Computed ionisation energy, surface energy and minimum direct gap for a set of films that contain lithium

For 8 films that contain lithium, the ionisation energy, surface energy and minimum direct gap were calculated with PBEsol. The program used was GPAW. The table below shows the results.

```
crystal            crystal structure    film  ionisation energy (eV)  surface energy (J/m²)  minimum direct gap (eV)
LiGaS2(110)                   Pna2_1  10.1 Å                    5.24                  0.670                    1.846
CaLi4MgSi2(11-20)                R3m   6.7 Å                    3.50                  0.756                    0.219
Li2BrCl(11-20)                  P3m1   4.0 Å                    7.47                  0.187                    5.606
LiScS2(11-20)                  P-6m2  13.0 Å                    5.07                  0.449                    1.313
Li2S(110)               antifluorite  10.1 Å                    5.39                  0.571                    3.354
LiAgCl2(10-10)                  R-3m   4.3 Å                    5.26                  0.258                    1.464
LiTeH(110)                    Pmc2_1   7.4 Å                    5.13                  0.157                    2.651
Li4PH(001)                    I4_1/a   9.0 Å                    3.40                  0.731                    1.598
```

Of all crystals in the table, Li2BrCl(11-20) has the largest minimum direct gap and CaLi4MgSi2(11-20) the smallest. Crystals with a larger minimum direct gap mostly have a higher ionisation energy as well. This is a tendency, not a strict rule. The tendency does not hold for LiTeH(110) and LiAgCl2(10-10). For LiTeH(110), the minimum direct gap is 2.651 eV and the ionisation energy is 5.13 eV. For LiAgCl2(10-10), they are 1.464 eV and 5.26 eV. So LiTeH(110) has the larger minimum direct gap but the lower ionisation energy.